For 9 hydrogen interstitials we collect here the maximum atomic spin moment and gap between filled and empty levels, obtained from calculations with r2SCAN in VASP. Before these calculations, all structures were relaxed with PBEsol.

| crystal | crystal structure | defect | max. spin moment of an atom (μB) | gap between filled and empty levels (eV) |
|---|---|---|---|---|
| SiO2 | Pna2_1 | H interstitial, cell of 25 atoms | 0.38 | 4.154 |
| CaF2 | I4/mmm | H interstitial, +1.5% biaxial strain in the (001) plane, cell of 25 atoms | 0.38 | 3.950 |
| Si3CO8 | C2 | H interstitial, cell of 25 atoms | 0.43 | 2.835 |
| BN | wurtzite | H interstitial, cell of 37 atoms | 0.37 | 1.883 |
| AlN | wurtzite | H interstitial, cell of 49 atoms | 0.29 | 1.706 |
| BaTiO3 | P4mm | H interstitial, cell of 41 atoms | 0.34 | 0.673 |
| BeSe | zinc blende | H interstitial, cell of 55 atoms | 0.25 | 0.528 |
| ScIn2Cu3O6 | C2/m | H interstitial, cell of 37 atoms | 0.22 | 0.372 |
| Al2AsP | R3m | H interstitial, cell of 29 atoms | 0.10 | 0.000 |

As a rule, crystals with a larger maximum atomic spin moment also tend to have a larger gap between filled and empty levels, though the tendency is not strict. Compare the H interstitial in Si3CO8 with the H interstitial in SiO2. Although the H interstitial in Si3CO8 has the larger maximum atomic spin moment (0.43 μB versus 0.38 μB), its gap between filled and empty levels of 2.835 eV is smaller than that of the H interstitial in SiO2, which is 4.154 eV. In this set, no crystal exceeds the H interstitial in Si3CO8 in maximum atomic spin moment (0.43 μB), and none falls below the H interstitial in Al2AsP (0.10 μB).